### Computed maximum shift of a host atom, gap between filled and empty levels and outward shift of the neighbours for a set of point defects in crystals that contain caesium

The data set covers 6 point defects in crystals that contain caesium. For each of them the maximum shift of a host atom, gap between filled and empty levels and outward shift of the neighbours were calculated in VASP with PBE, and the results are listed in the table.

| crystal | crystal structure | defect | max. shift of a host atom (Å) | gap between filled and empty levels (eV) | mean outward shift of neighbours (Å) |
|---|---|---|---|---|---|
| Cs3ScV2O8 | P-3m1 | O vacancy (2-fold site), cell of 27 atoms | 0.22 | 0.32 | 0.2 |
| CsPbBr3 | I4/mcm | Cs vacancy, cell of 29 atoms | 0.35 | 0.00 | 0.2 |
| CsSb2S4 | P-1 | Cs vacancy, cell of 27 atoms | 0.67 | 0.33 | 0.1 |
| CsPt2Se3 | R-3m | Cs vacancy, cell of 23 atoms | 0.14 | 0.00 | 0.0 |
| Cs3As5O9 | P31m | As vacancy (site 2 of 2), cell of 33 atoms | 1.16 | 0.43 | -0.1 |
| Cs5AgSe3 | P-62m | Ag-on-Cs antisite (3-fold site), cell of 27 atoms | 0.76 | 0.90 | -0.7 |

As a rule, though not without exceptions, the crystals whose gap between filled and empty levels is larger are also those whose maximum shift of a host atom is larger. One departure from this trend is the O vacancy in Cs3ScV2O8: its gap between filled and empty levels of 0.32 eV is larger than that of the Cs vacancy in CsPbBr3 (0.00 eV), yet its maximum shift of a host atom, 0.22 Å, is smaller than the 0.35 Å of the Cs vacancy in CsPbBr3.